This table covers 9 sulfur vacancies. Listed are gap between filled and empty levels and outward shift of the neighbours, calculated at the PBE level with GPAW.

| crystal | crystal structure | defect | gap between filled and empty levels (eV) | mean outward shift of neighbours (Å) |
|---|---|---|---|---|
| GeS2 | I-42d | S vacancy, cell of 23 atoms | 1.624 | -0.34 |
| Zn3CdS4 | P3m1 | S vacancy (site 2 of 4), cell of 31 atoms | 1.451 | -0.10 |
| CdS | wurtzite | S vacancy, cell of 35 atoms | 1.487 | -0.26 |
| GaCuSeS | I2_12_12_1 | S vacancy, cell of 31 atoms | 0.601 | 0.12 |
| PbS | rock salt | S vacancy, cell of 31 atoms | 0.000 | 0.02 |
| ZnS | wurtzite | S vacancy, −0.5% biaxial strain in the (0001) plane, cell of 35 atoms | 2.026 | -0.21 |
| SnPbSeS | R3m | S vacancy, cell of 27 atoms | 0.190 | -0.04 |
| Zn3Cd3TeS5 | P3m1 | S vacancy (site 1 of 5), cell of 35 atoms | 0.277 | 0.07 |
| GaInS2 | – | S vacancy (next to 3 Ga), sheet, cell of 35 atoms | 0.783 | -0.19 |

Crystals with a larger outward shift of the neighbours mostly have a smaller gap between filled and empty levels. Compare the S vacancy in GaCuSeS and the S vacancy in PbS: the S vacancy in GaCuSeS has the larger outward shift of the neighbours (0.12 Å, 0.02 Å), yet its gap between filled and empty levels of 0.601 eV is larger than that of the S vacancy in PbS, 0.000 eV. The largest gap between filled and empty levels in the table belongs to the S vacancy in ZnS at 2.026 eV, the smallest to the S vacancy in PbS at 0.000 eV.